# Minimum direct gap and ionisation energy of films that contain arsenic

Calculated minimum direct gap and ionisation energy for 7 films that contain arsenic follow. Method: MS2, program: VASP. These calculations start from structures relaxed with PBEsol.

```
crystal             crystal structure    film  minimum direct gap (eV)  ionisation energy (eV)
Al3In2As5(100)                   Imm2   8.3 Å                    1.367                    5.46
AlGa4AsP4(100)                   Imm2   3.9 Å                    2.043                    5.65
Al2GaIn3As3P3(010)                 Cm  18.4 Å                    1.663                    5.40
In3SbAsP(11-20)                  P3m1   6.5 Å                    0.618                    5.01
Al5As4P(100)                    I-4m2   8.0 Å                    1.862                    5.72
Al2In3As4N(010)                   R3m   8.1 Å                    0.920                    5.28
CdGeAs2(110)                    I-42d   8.4 Å                    0.943                    5.10
```

AlGa4AsP4(100) has the largest minimum direct gap, 2.043 eV. In3SbAsP(11-20) has the smallest, 0.618 eV. The table shows a tendency for ionisation energy to follow minimum direct gap. Crystals with a larger minimum direct gap mostly have a higher ionisation energy. An exception: AlGa4AsP4(100) has a larger minimum direct gap than Al5As4P(100) (2.043 eV, 1.862 eV), while its ionisation energy of 5.65 eV is lower than the 5.72 eV of Al5As4P(100).